Crystals of four elements: density, mean nearest-neighbour distance and band gap

Listed here are 16 crystals of four elements with their density, mean nearest-neighbour distance and band gap, as calculated with LDA in CP2K. The column of mean atomic mass needs no calculation, since the formula fixes it.

```
crystal,structure,density (g/cm³),mean nearest-neighbour distance (Å),mean atomic mass (u),band gap (eV)
Al5GaPN5,P3m1,3.682,1.924,25.5,0.00
ZnCd2SnO4,Pmm2,6.527,2.038,59.1,0.86
Al3Ga2As2N3,Cm,4.816,2.091,41.2,0.00
ZrSnPb2O6,Amm2,8.784,2.105,72.0,2.10
Y2ScInN4,Cm,6.374,2.277,49.2,0.84
MgZnBrN,R3m,5.265,2.279,45.9,1.18
ZnCd2Br4F2,Pmmm,4.356,2.314,72.0,1.46
Al4SbAs2P,P-42m,3.685,2.433,51.3,0.63
Al7SbAs5P,R3m,3.727,2.434,51.2,0.44
GaGeSbS4,I-4m2,4.580,2.449,56.1,0.00
Cr2AlCuSe6,R3,5.969,2.461,66.8,0.00
GaInBiP,Pmm2,6.427,2.527,106.1,0.00
Cd2Si2Sb3I3,Cm,6.099,2.805,102.7,0.00
MgPbSeS,P4/mmm,6.244,2.819,85.6,0.00
RbAg2SbTe4,I-42m,5.726,2.854,116.7,0.00
Bi2Sb4Te5Se,P3m1,7.262,3.009,135.2,0.00
```

I find the largest mean nearest-neighbour distance for Bi2Sb4Te5Se and the smallest for Al5GaPN5, at 3.009 Å and 1.924 Å respectively. I see a general tendency for the mean atomic mass to be higher in crystals whose mean nearest-neighbour distance is larger. Al7SbAs5P has a larger mean nearest-neighbour distance than ZrSnPb2O6 (2.434 Å against 2.105 Å), yet its mean atomic mass is lower: 51.2 u against 72.0 u. I also find the tendency broken by MgZnBrN and ZnCd2SnO4. The mean nearest-neighbour distance of MgZnBrN is larger, 2.279 Å compared with 2.038 Å for ZnCd2SnO4, but its mean atomic mass is lower, at 45.9 u against 59.1 u.